### Mean nearest-neighbour distance, bulk modulus and elastic constant C13 of crystals of space group I4/mmm

The table lists mean nearest-neighbour distance, bulk modulus and elastic constant C13 for 9 crystals of space group I4/mmm, calculated with CHGNet 0.3.0 in the chgnet package. Mean atomic mass is taken from the formula alone.

```
crystal       mean nearest-neighbour distance (Å)  bulk modulus (GPa)  C13 (GPa)  mean atomic mass (u)
Ba2ZrO4                                      2.28                 100       63.8                 61.41
Ba2Fe2Se2OF2                                 2.51                  51       38.3                 66.48
Bi2TeO2                                      2.58                  71       54.0                115.51
Si                                           2.37                  64       48.2                 28.09
La2CoO4                                      2.23                 107       66.4                 57.25
Ba2Fe2H2Se2O                                 2.49                  50       38.1                 62.48
K2La2V3O10                                   2.07                  70       50.1                 39.34
Ba2HfO4                                      2.27                 103       67.5                 73.88
ZrAu2                                        2.91                 113      113.8                161.72
```

The bulk modulus of ZrAu2, 113 GPa, is the highest in the table. That of Ba2Fe2H2Se2O, 50 GPa, is the lowest. On the whole, bulk modulus follows elastic constant C13: the higher the elastic constant C13, the higher the bulk modulus, with exceptions. One exception: the elastic constant C13 of Ba2HfO4 is higher than that of La2CoO4, 67.5 GPa against 66.4 GPa, yet its bulk modulus, 103 GPa, is lower than 107 GPa.